# The mean nearest-neighbour distance and surface energy of films that contain silicon from calculation

This table holds calculated mean nearest-neighbour distance and surface energy for 11 films that contain silicon. The calculations used MACE-MPA-0 and were run in MACE.

| crystal | crystal structure | film | mean nearest-neighbour distance (Å) | surface energy (J/m²) |
|---|---|---|---|---|
| Si5Ge4C(100) | Imm2 | 7.5 Å | 2.19 | 0.810 |
| Ti2Ni2SiGe(010) | P2_1/m | 7.3 Å | 2.39 | 2.236 |
| SnSiO4(110) | I4_1/amd | 4.6 Å | 1.74 | 0.922 |
| SiGeN2O(001) | P2_1 | 9.7 Å | 1.71 | 1.411 |
| Zn2SiO4(010) | Pbam | 14.0 Å | 1.86 | 0.830 |
| Ni3PdSiGe(010) | P2_1/m | 7.5 Å | 2.35 | 1.712 |
| ZrTiSi2(010) | Pmn2_1 | 6.7 Å | 2.49 | 2.212 |
| CoIrSi2(001) | P2_1 | 9.3 Å | 2.37 | 1.708 |
| SiGeO4(100) | Cmmm | 9.1 Å | 1.79 | 1.197 |
| HfSiO4(010) | Cmmm | 9.8 Å | 1.86 | 1.328 |
| K2CdSiSe4(100) | I-4 | 3.8 Å | 2.59 | 0.278 |

The surface energy is highest for Ti2Ni2SiGe(010) (2.236 J/m²) and lowest for K2CdSiSe4(100) (0.278 J/m²). The surface energy does not follow the mean nearest-neighbour distance in any clear way here.